With rVV10 in VASP 6.6.1, the net spin moment per atom, degree of spin polarisation near the Fermi level and Fermi velocity were calculated for 9 crystals that contain cobalt. The results are listed in the table.

| crystal | net moment per atom (μB) | degree of spin polarisation (%) | mean Fermi velocity (×10⁵ m/s) |
|---|---|---|---|
| CoCu2Au (F-43m) | 0.4 | 78.63 | 1.642 |
| InCo2Ni (I4/mmm) | 0.8 | 73.22 | 2.220 |
| CoNi (R-3m) | 1.2 | 72.90 | 3.241 |
| FeCo2 (P-3m1) | 1.9 | 58.57 | 2.985 |
| MnCoNiSi (F-43m) | 1.1 | 46.70 | 2.802 |
| MnCoNiSn (F-43m) | 1.2 | 46.08 | 3.137 |
| MnCoNiGe (F-43m) | 1.2 | 45.92 | 2.805 |
| MnCoNiPb (F-43m) | 1.3 | 42.29 | 3.121 |
| CoI2 (CdI2 type) | 0.9 | 14.32 | 1.132 |

- On the whole, the net spin moment per atom is larger in crystals whose Fermi velocity is higher. The trend is not without exceptions.
- CoNi is an exception. Its Fermi velocity is higher than that of FeCo2 (3.241 ×10⁵ m/s against 2.985 ×10⁵ m/s). Yet its net spin moment per atom, 1.2 μB, is smaller than that of FeCo2, 1.9 μB.
- Of all entries, the net spin moment per atom of FeCo2 is largest (1.9 μB). That of CoCu2Au is smallest (0.4 μB).